Table of maximum gap near the Fermi level and maximum atomic spin moment for point defects in crystals that contain carbon

This table holds 10 point defects in crystals that contain carbon. For each one it gives the maximum gap near the Fermi level and maximum atomic spin moment, as calculated with PBE in GPAW 26.7.0. We did not relax the structures again. They had been relaxed with PBEsol before.

| crystal | crystal structure | defect | max. gap near the Fermi level (eV) | max. spin moment of an atom (μB) |
|---|---|---|---|---|
| CO2 | P4_12_12 | 25% B | 6.6 | 0.1 |
| ZnCO3 | R-3c | Zn vacancy, cell of 39 atoms | 3.9 | 0.1 |
| Si2CN4 | Aea2 | Si vacancy, cell of 27 atoms | 3.8 | 0.3 |
| Si2CO6 | C2 | 25% Sb | 3.0 | 0.2 |
| LiC | Immm | H interstitial, −1.2% biaxial strain in the (001) plane, cell of 33 atoms | 2.2 | 0.1 |
| C | P6_3/mmc | C vacancy, cell of 47 atoms | 1.5 | 0.2 |
| Si4PbC5 | I-4 | C vacancy (4-fold site), cell of 29 atoms | 1.2 | 0.1 |
| VGaC2 | R3m | V-on-Ga antisite, cell of 28 atoms | 0.8 | 0.0 |
| ScInCS | P3m1 | C vacancy, cell of 35 atoms | 0.5 | 0.0 |
| HfSiC2 | P3m1 | La-doped, cell of 48 atoms | 0.3 | 0.2 |

The maximum gap near the Fermi level ranges from 0.3 eV for La-doped HfSiC2 to 6.6 eV for CO2 with 25% B. Knowing the maximum atomic spin moment of a crystal here does not tell us much about its maximum gap near the Fermi level.